### Mean nearest-neighbour distance, Debye temperature, density and longitudinal speed of sound of crystals of two elements

Each row holds one of 18 crystals of two elements, together with its mean nearest-neighbour distance, Debye temperature, density and longitudinal speed of sound. The values come from MEAM calculations run in LAMMPS 22 Jul 2025.

```
crystal,structure,mean nearest-neighbour distance (Å),elastic Debye temperature (K),density (g/cm³),longitudinal speed of sound (km/s)
Li5Mg3,Cmmm,2.93,384,1.11,5.4
MgAl7,P-6m2,2.85,426,2.54,6.5
YMg,P-6m2,3.27,273,3.30,4.5
AlNi,P4/mmm,2.49,507,5.97,6.5
CoCu2,fluorite,2.39,357,7.36,4.8
ZrAg,R-3m,3.06,250,8.12,4.2
CoCu,NiAs type,2.52,411,8.76,5.7
CoCu3,Cmmm,2.53,382,8.81,5.3
Co3Ni2,C2/m,2.49,468,8.85,6.0
CoCu5,P2/m,2.54,367,8.86,5.1
CoNi2,C2/m,2.49,483,8.88,6.1
Co3Ni,Cu3Au type,2.50,497,8.89,6.2
Co5Pd3,Pm,2.53,447,10.11,6.0
Cu5Pt,C2/m,2.56,300,11.39,4.4
Cu5Pt,Cmmm,2.57,295,11.44,4.3
Ni5Pt,C2/m,2.50,396,11.52,5.2
AlPt,R-3m,2.59,265,12.51,4.7
CoPt,Pmma,2.66,310,15.60,4.6
```

Of all entries, AlNi has the highest Debye temperature (507 K) and ZrAg the lowest (250 K). As a tendency, Debye temperature and longitudinal speed of sound rise together. Entries with a higher Debye temperature generally show a higher longitudinal speed of sound. One exception is Cu5Pt (C2/m): its Debye temperature is higher than that of AlPt (300 K against 265 K), yet its longitudinal speed of sound is lower, at 4.4 km/s against 4.7 km/s. CoNi2 and MgAl7 form a further exception. The Debye temperature of CoNi2, 483 K, is higher than the 426 K of MgAl7, whereas the longitudinal speed of sound of CoNi2, 6.1 km/s, is lower than the 6.5 km/s of MgAl7. Averaged over the 5 crystals that contain nickel, the Debye temperature is 470 K, against 344 K for the rest.